## Computed band gap, volume per atom and density for crystals that contain chlorine

Below are 8 crystals that contain chlorine with their band gap, volume per atom and density, calculated with PBE using the unnamed code. Unlike the other columns, the mean atomic mass needs no calculation. The formula gives it.

\begin{tabular}{lrrrrr}
\hline
crystal & structure & band gap (eV) & volume per atom (Å³) & density (g/cm³) & mean atomic mass (u) \\
\hline
TaCl2F & P6/mmm & 0.0 & 21.85 & 5.1 & 67.7 \\
AgPbCl4 & P4/mmm & 0.0 & 26.22 & 4.8 & 76.1 \\
Na3TlCl4 & Im-3m & 2.8 & 24.36 & 3.5 & 51.9 \\
KBeCl3 & P4/mbm & 2.4 & 20.57 & 2.5 & 30.9 \\
CCl2 & P-3m1 & 1.6 & 20.99 & 2.2 & 27.6 \\
Mg3Cl & I4/mmm & 0.0 & 23.96 & 1.9 & 27.1 \\
NaCl & Cmmm & 4.2 & 27.21 & 1.8 & 29.2 \\
Al2Cl3 & R-3c & 0.0 & 33.08 & 1.6 & 32.1 \\
\hline
\end{tabular}

Sorting by band gap leaves the mean atomic mass scattered without a visible pattern. As a rule, PBE underestimates band gaps relative to measurement.